## Computed transverse speed of sound and longitudinal speed of sound of crystals of three elements

Below are PET-OMAD-S values of transverse speed of sound and longitudinal speed of sound for 10 crystals of three elements, obtained with UPET 0.3.1.

```
crystal   structure  transverse speed of sound (km/s)  longitudinal speed of sound (km/s)
In2HgTe4      I-42m                               1.5                               2.666
MgZnO2           Cm                               3.1                               6.561
Ba2SnS3       P-3m1                               2.3                               4.196
Ta3Nb2C5       C2/m                               3.5                               6.412
ZrCu2Sb2      P-3m1                               2.0                               3.776
MgV2O6         C2/m                               3.0                               5.021
B4PN3         P-43m                               8.5                              13.469
Sc5AlN6         R32                               4.5                               8.529
Hg3SeS2        Imm2                               1.4                               3.082
Nb2CuRu      P4/mmm                               2.1                               5.021
```

The longitudinal speed of sound is highest for B4PN3, at 13.469 km/s, and lowest for In2HgTe4, at 2.666 km/s. Longitudinal speed of sound and transverse speed of sound tend to increase together across the table. MgZnO2 and Ta3Nb2C5 run against this trend. The longitudinal speed of sound of MgZnO2 is higher (6.561 km/s against 6.412 km/s), but its transverse speed of sound is lower (3.1 km/s against 3.5 km/s).